This memo covers 9 bismuth-doped crystals. Their distance to the site's neighbours and change in volume per atom were calculated with MACE using MACE-MPA-0, and the results are tabulated below.

| crystal | crystal structure | defect | mean distance to neighbours (Å) | change in volume (%) |
|---|---|---|---|---|
| MgZnO2 | P3m1 | Bi-doped, cell of 32 atoms | 2.27 | 5.1 |
| SiN2 | Pa-3 | Bi-doped, cell of 48 atoms | 2.17 | 4.6 |
| CdSnS3 | R32 | Bi-doped, cell of 30 atoms | 2.79 | 1.8 |
| HfN | rock salt | Bi-doped, cell of 32 atoms | 2.41 | 2.8 |
| PbTiO3 | I4/m | Bi-doped, cell of 40 atoms | 2.36 | 0.2 |
| Y2Si2O7 | C2/m | Bi-doped, cell of 33 atoms | 2.13 | 4.0 |
| KSbSe2 | P2/c | Bi-doped, cell of 32 atoms | 2.92 | 1.6 |
| ZrO2 | P2_1/c | Bi-doped, cell of 48 atoms | 2.35 | 1.9 |
| HfTiCN | P4/mmm | Bi-doped, cell of 32 atoms | 2.38 | 3.2 |

On the whole, crystals with a larger change in volume per atom have a smaller distance to the site's neighbours. Bi-doped MgZnO2 and Bi-doped Y2Si2O7 are an exception: the change in volume per atom of Bi-doped MgZnO2 is larger (5.1 % against 4.0 %), but its distance to the site's neighbours of 2.27 Å is larger than that of Bi-doped Y2Si2O7 (2.13 Å). For distance to the site's neighbours, the extremes are Bi-doped KSbSe2 at 2.92 Å and Bi-doped Y2Si2O7 at 2.13 Å, the former being the largest and the latter the smallest in the table.